The 13 crystals of two elements in the table come with their formation energy and volume per atom. These are PBEsol results from the unnamed code. Mean atomic masses were not calculated. They were taken from the formulas.

| crystal | formation energy (eV/atom) | volume per atom (Å³) | mean atomic mass (u) |
|---|---|---|---|
| Pb3C (Pm) | 0.6826 | 28.55 | 158.4 |
| CoRu (CsCl type) | 0.3579 | 12.02 | 80.0 |
| Al4W5 (P-3m1) | 0.1622 | 15.19 | 114.1 |
| HfAg3 (P6_3/mmc) | 0.1263 | 17.93 | 125.5 |
| BiSb (R3m) | -0.0015 | 32.37 | 165.4 |
| WMo (C2/m) | -0.0033 | 15.52 | 139.9 |
| W4Mo (Fmmm) | -0.0084 | 15.62 | 166.3 |
| In4Ni (I4/mmm) | -0.0098 | 21.09 | 103.6 |
| NiAs (P6_3/mmc) | -0.0152 | 16.52 | 66.8 |
| Nb3Ru (Fm-3m) | -0.2075 | 16.26 | 94.9 |
| Ta3Pd2 (I4/mmm) | -0.3072 | 16.39 | 151.1 |
| IrGe (Pnma) | -0.3276 | 15.43 | 132.4 |
| Pd2Ge (P-62m) | -0.5829 | 14.70 | 95.2 |

Pb3C has the highest formation energy here (0.6826 eV/atom). Pd2Ge has the lowest (-0.5829 eV/atom). The volume per atom does not follow the formation energy in any obvious way.